For 10 films with (100) faces that contain oxygen, the electron affinity, minimum direct gap and ionisation energy were calculated with PBE, using VASP. The results are given in the table below. The calculations were performed on crystal structures previously relaxed with PBEsol.

```json
[
  {"crystal": "HfO2(100)", "crystal structure": "P4_2/nmc", "film": "5.3 Å", "electron affinity (eV)": 2.088, "minimum direct gap (eV)": 2.5, "ionisation energy (eV)": 4.58},
  {"crystal": "BaSrHf2O6(100)", "crystal structure": "I-42m", "film": "8.7 Å", "electron affinity (eV)": 2.236, "minimum direct gap (eV)": 3.6, "ionisation energy (eV)": 5.77},
  {"crystal": "LaGaO3(100)", "crystal structure": "Pnma", "film": "8.3 Å", "electron affinity (eV)": 3.288, "minimum direct gap (eV)": 2.7, "ionisation energy (eV)": 5.98},
  {"crystal": "Hf3SiO8(100)", "crystal structure": "Cmmm", "film": "9.9 Å", "electron affinity (eV)": 4.548, "minimum direct gap (eV)": 1.8, "ionisation energy (eV)": 6.37},
  {"crystal": "ZrHfO4(100)", "crystal structure": "I-4m2", "film": "8.0 Å", "electron affinity (eV)": 2.726, "minimum direct gap (eV)": 4.3, "ionisation energy (eV)": 6.71},
  {"crystal": "SiGeO4(100)", "crystal structure": "Pmn2_1", "film": "7.0 Å", "electron affinity (eV)": 5.829, "minimum direct gap (eV)": 1.1, "ionisation energy (eV)": 6.91},
  {"crystal": "Al2O3(100)", "crystal structure": "C2/m", "film": "5.7 Å", "electron affinity (eV)": 2.733, "minimum direct gap (eV)": 4.3, "ionisation energy (eV)": 6.98},
  {"crystal": "ZrO2(100)", "crystal structure": "P2_1/c", "film": "5.1 Å", "electron affinity (eV)": 3.927, "minimum direct gap (eV)": 3.5, "ionisation energy (eV)": 7.33},
  {"crystal": "GeSnO4(100)", "crystal structure": "P-42_1m", "film": "9.2 Å", "electron affinity (eV)": 6.271, "minimum direct gap (eV)": 1.7, "ionisation energy (eV)": 7.95},
  {"crystal": "WO3(100)", "crystal structure": "P4/ncc", "film": "13.2 Å", "electron affinity (eV)": 7.451, "minimum direct gap (eV)": 1.2, "ionisation energy (eV)": 8.60}
]
```

The minimum direct gap and the electron affinity mostly move in opposite directions. A crystal with a larger minimum direct gap usually has a smaller electron affinity. Comparing Al2O3(100) with HfO2(100) shows an exception. The minimum direct gap of Al2O3(100) is larger (4.3 eV against 2.5 eV), while its electron affinity is larger (2.733 eV against 2.088 eV).